### Table of band gap and effective hole mass for crystals of space group Pmm2

This table holds 10 crystals of space group Pmm2. Each row gives the band gap and effective hole mass, calculated with PBEsol in VASP.

| crystal | band gap (eV) | hole mass (mₑ) |
|---|---|---|
| ZrHf3S8 | 0.57 | 0.348 |
| AlGa3P3N | 0.60 | 0.223 |
| Al2GaBP4 | 0.70 | 0.299 |
| ZnCd3Se2S2 | 0.77 | 0.215 |
| Ca2Zn2SO3 | 1.23 | 0.477 |
| Zr2Hf4Ni3Pt3Ge6 | 0.37 | 0.493 |
| CsRb6Na5O12 | 1.46 | 3.677 |
| Al2Ga4AsP5 | 1.33 | 0.232 |
| Hf3Si2Ge2SnO16 | 1.74 | 1.571 |
| SrZr2PbS6 | 0.59 | 0.774 |

In this table the band gap and the effective hole mass show no clear relation.